**Point defects in crystals that contain phosphorus: calculated outward shift of the neighbours, maximum gap near the Fermi level and maximum shift of a host atom**

I calculated the outward shift of the neighbours, maximum gap near the Fermi level and maximum shift of a host atom of 9 point defects in crystals that contain phosphorus with PBEsol, using the unnamed plane-wave code, and collect the results in the table below.

<table>
<tr><th>crystal</th><th>crystal structure</th><th>defect</th><th>mean outward shift of neighbours (Å)</th><th>max. gap near the Fermi level (eV)</th><th>max. shift of a host atom (Å)</th></tr>
<tr><td>Al4Ga3AsP6</td><td>R3m</td><td>Al-on-Ga antisite (next to 1 As and 3 P), cell of 42 atoms</td><td>0.004</td><td>1.03</td><td>0.0</td></tr>
<tr><td>AlGa4As4P</td><td>Cm</td><td>Al-on-Ga antisite (site 2 of 4), cell of 30 atoms</td><td>0.003</td><td>1.04</td><td>0.0</td></tr>
<tr><td>TiPBr</td><td>–</td><td>P-on-Ti antisite, sheet, cell of 36 atoms</td><td>0.059</td><td>0.66</td><td>0.1</td></tr>
<tr><td>Al2InAsP2</td><td>P3m1</td><td>As-on-Al antisite (next to 3 As and 1 P), cell of 54 atoms</td><td>0.115</td><td>0.25</td><td>0.1</td></tr>
<tr><td>AlGa2In3P6</td><td>P31m</td><td>P-on-Ga antisite, cell of 36 atoms</td><td>0.014</td><td>0.38</td><td>0.2</td></tr>
<tr><td>Na3InP2O8</td><td>C2/m</td><td>O vacancy (site 1 of 3), cell of 41 atoms</td><td>−0.191</td><td>3.05</td><td>0.2</td></tr>
<tr><td>Al4Ga4As5P3</td><td>Pm</td><td>Ga vacancy (site 4 of 4), cell of 31 atoms</td><td>−0.170</td><td>0.86</td><td>0.3</td></tr>
<tr><td>B3Sb2P</td><td>P3m1</td><td>P-on-B antisite (next to 3 P and 1 Sb), +1% biaxial strain in the (0001) plane, cell of 54 atoms</td><td>0.272</td><td>0.31</td><td>0.3</td></tr>
<tr><td>NaLiAsPN4</td><td>I-4</td><td>P-on-Li antisite, cell of 32 atoms</td><td>0.077</td><td>1.46</td><td>0.4</td></tr>
</table>

The calculated outward shift of the neighbours is smallest for the O vacancy in Na3InP2O8, with −0.191 Å, and largest for the P-on-B antisite in B3Sb2P, with 0.272 Å. I observe a general tendency for the maximum gap near the Fermi level to be smaller in crystals whose outward shift of the neighbours is larger, with some exceptions. The trend breaks down for the P-on-Li antisite in NaLiAsPN4 relative to the Ga vacancy in Al4Ga4As5P3. Its outward shift of the neighbours is larger, at 0.077 Å against −0.170 Å, but its maximum gap near the Fermi level is larger, at 1.46 eV against 0.86 eV.